**Fermi velocity, formation energy, volume per atom and density for a set of crystals that contain bismuth**

In the following table, 15 crystals that contain bismuth are compared by their Fermi velocity, formation energy, volume per atom and density, each value calculated with PBEsol in VASP.

```json
[
  {"crystal": "LiBi (CsCl type)", "mean Fermi velocity (×10⁵ m/s)": 14.265, "formation energy (eV/atom)": -0.3985, "volume per atom (Å³)": 22.6, "density (g/cm³)": 7.92},
  {"crystal": "AgBi (NiAs type)", "mean Fermi velocity (×10⁵ m/s)": 9.034, "formation energy (eV/atom)": 0.0621, "volume per atom (Å³)": 24.8, "density (g/cm³)": 10.61},
  {"crystal": "InTlBi2 (P4/mmm)", "mean Fermi velocity (×10⁵ m/s)": 8.974, "formation energy (eV/atom)": 0.0243, "volume per atom (Å³)": 29.2, "density (g/cm³)": 10.47},
  {"crystal": "CuBi (NiAs type)", "mean Fermi velocity (×10⁵ m/s)": 8.931, "formation energy (eV/atom)": 0.0846, "volume per atom (Å³)": 20.8, "density (g/cm³)": 10.88},
  {"crystal": "GaBiN2 (P4/mmm)", "mean Fermi velocity (×10⁵ m/s)": 7.660, "formation energy (eV/atom)": 0.5540, "volume per atom (Å³)": 13.6, "density (g/cm³)": 9.39},
  {"crystal": "Lu2BiAs (R-3m)", "mean Fermi velocity (×10⁵ m/s)": 7.024, "formation energy (eV/atom)": -1.0818, "volume per atom (Å³)": 25.3, "density (g/cm³)": 10.41},
  {"crystal": "LiHg2Bi (Heusler)", "mean Fermi velocity (×10⁵ m/s)": 6.432, "formation energy (eV/atom)": -0.1733, "volume per atom (Å³)": 23.7, "density (g/cm³)": 10.81},
  {"crystal": "CdSnBiSb (R3m)", "mean Fermi velocity (×10⁵ m/s)": 5.015, "formation energy (eV/atom)": 0.0621, "volume per atom (Å³)": 35.6, "density (g/cm³)": 6.55},
  {"crystal": "CoCuSnBi (P3m1)", "mean Fermi velocity (×10⁵ m/s)": 4.918, "formation energy (eV/atom)": 0.0323, "volume per atom (Å³)": 18.3, "density (g/cm³)": 10.21},
  {"crystal": "MgZrBi2 (R-3m)", "mean Fermi velocity (×10⁵ m/s)": 4.909, "formation energy (eV/atom)": -0.1984, "volume per atom (Å³)": 26.8, "density (g/cm³)": 8.26},
  {"crystal": "LiPdRhBi (F-43m)", "mean Fermi velocity (×10⁵ m/s)": 4.198, "formation energy (eV/atom)": -0.2907, "volume per atom (Å³)": 16.0, "density (g/cm³)": 11.03},
  {"crystal": "CuBiTe2 (P3m1)", "mean Fermi velocity (×10⁵ m/s)": 4.109, "formation energy (eV/atom)": 0.0495, "volume per atom (Å³)": 31.6, "density (g/cm³)": 6.94},
  {"crystal": "MnSnBiN (P3m1)", "mean Fermi velocity (×10⁵ m/s)": 3.643, "formation energy (eV/atom)": 0.2969, "volume per atom (Å³)": 21.2, "density (g/cm³)": 7.76},
  {"crystal": "NaBiTe2 (P4/mmm)", "mean Fermi velocity (×10⁵ m/s)": 3.499, "formation energy (eV/atom)": -0.4047, "volume per atom (Å³)": 30.9, "density (g/cm³)": 6.55},
  {"crystal": "DyPtBi (half-Heusler)", "mean Fermi velocity (×10⁵ m/s)": 0.511, "formation energy (eV/atom)": -0.9710, "volume per atom (Å³)": 24.7, "density (g/cm³)": 12.71}
]
```

LiBi has the highest Fermi velocity in the table, 14.265 ×10⁵ m/s, and DyPtBi the lowest Fermi velocity, 0.511 ×10⁵ m/s. As far as this table shows, the Fermi velocity cannot be told from the formation energy. Close in formation energy (−0.3985 eV/atom and −0.4047 eV/atom), the crystals LiBi and NaBiTe2 are far apart in Fermi velocity, at 14.265 ×10⁵ m/s and 3.499 ×10⁵ m/s.